# Crystals of space group I-4m2: volume per atom and transverse speed of sound

This table gives calculated volume per atom and transverse speed of sound for 8 crystals of space group I-4m2. The calculations used PET-OMat-S and were run in UPET.

```
crystal      volume per atom (Å³)  transverse speed of sound (km/s)
CoNiB2                      7.928                             4.026
NbAl2Co                    14.643                             2.632
ZrMnCrOs                   14.827                             2.219
ZrMnOsW                    15.642                             2.180
Al3GaIn4As8                26.443                             2.548
Ca3LaIn4                   29.544                             2.053
Zn2HgTe3                   31.846                             1.722
Mn2HgTe3                   33.532                             1.463
```

By volume per atom, Mn2HgTe3 comes out on top with 33.532 Å³ and CoNiB2 at the bottom with 7.928 Å³. As a rule, a larger volume per atom comes with a lower transverse speed of sound here, with some exceptions. Al3GaIn4As8 and ZrMnCrOs run the other way. The volume per atom of Al3GaIn4As8, at 26.443 Å³, is larger than the 14.827 Å³ of ZrMnCrOs, yet the transverse speed of sound of Al3GaIn4As8 is higher, at 2.548 km/s against 2.219 km/s.